### Table of refractive indices for crystals of two elements

In this round I calculated refractive indices for 12 crystals of two elements using Quantum ESPRESSO 7.5 with PBE, and I list the values here. For the structures I used geometries previously relaxed with LDA. Unlike the other columns, the mean atomic mass needs no calculation beyond the formula.

```
crystal,structure,long-wavelength refractive index,mean atomic mass (u)
TiO2,P4_2/mnm,2.78,26.62
GaN,wurtzite,2.37,41.87
Li3N,P6_3/mmc,2.31,8.71
SnO2,P4_2/nmc,2.29,50.24
HfO2,P4_2/nmc,2.22,70.16
BN,wurtzite,2.14,12.41
HfO2,P4_2/mnm,2.13,70.16
AlN,wurtzite,2.12,20.49
SnO2,P3_221,2.06,50.24
TiO2,Fd-3m,1.78,26.62
SiO2,P3_221,1.58,20.03
MgF2,rutile,1.42,20.77
```

In this table, the mean atomic mass and the refractive index show no clear connection. TiO2 (P4_2/mnm) comes out with the highest refractive index in the table, 2.78, while the lowest refractive index, 1.42, belongs to MgF2.